# Computed energy above the bulk, electron affinity and band gap across sheets that contain oxygen

The energy above the bulk, electron affinity and band gap of 7 sheets that contain oxygen follow, all computed in VASP with r2SCAN+D3(BJ).

```
crystal           form  energy above the bulk (J/m²)  electron affinity (eV)  band gap (eV)
AlHO2         4 layers                          1.09                     0.7           5.20
MgH2O2        2 layers                          0.67                     0.6           4.09
MgCdH4O4  single layer                          0.61                     1.2           3.21
Hg4TeSO8  single layer                          0.52                     4.5           2.72
AlClO         2 layers                          0.25                     1.3           6.88
BiIO          2 layers                          0.27                     4.7           1.92
LuBiS2O       2 layers                          0.59                     4.1           0.77
```

Of all entries, AlClO shows the lowest energy above the bulk, 0.25 J/m², and AlHO2 the highest energy above the bulk, 1.09 J/m². Across the table, electron affinities and energies above the bulk mostly move in opposite directions.

Not every pair follows the rule. The electron affinity of Hg4TeSO8 is larger than that of AlClO, 4.5 eV against 1.3 eV, yet its energy above the bulk, 0.52 J/m², is higher than that of AlClO, 0.25 J/m². Splitting the table gives a mean energy above the bulk of 0.79 J/m² for the 3 crystals that contain hydrogen and 0.41 J/m² for the rest.